For 10 crystals that contain silicon, the shear modulus and minimum optical phonon frequency given here were obtained from MACE-MPA-0 calculations carried out with MACE.

| crystal | structure | shear modulus (GPa) | min. optical phonon at Γ (cm⁻¹) |
|---|---|---|---|
| HfCd4SiO8 | P2/m | 46.6 | −208 |
| SiPbO3 | cubic perovskite | 69.8 | −129 |
| Nb7NiSi8 | Pm | 59.7 | 60 |
| ZrTiSi2 | Cmmm | 34.0 | 61 |
| La4Mn3RuSi4 | Pmm2 | 25.3 | 65 |
| TiCoPt2Si4 | Pm | 61.6 | 75 |
| PdPtRu2Si4 | Pm | 82.3 | 87 |
| WSiGe | Cmmm | 162.3 | 116 |
| TiTaSi3Ge | C2 | 121.6 | 128 |
| MoSiGe | Cmcm | 148.2 | 154 |

In general, a higher shear modulus goes along with a higher minimum optical phonon frequency in this set. SiPbO3 and La4Mn3RuSi4 go against this: SiPbO3 has the higher shear modulus of the two (69.8 GPa against 25.3 GPa), yet its minimum optical phonon frequency is lower (−129 cm⁻¹ against 65 cm⁻¹). A mean minimum optical phonon frequency of 133 cm⁻¹ is found for the 3 crystals that contain germanium, against 2 cm⁻¹ for all other entries. Any phonon frequency below zero in this table is an imaginary one, and it follows that the structure in question is not stable in its present form.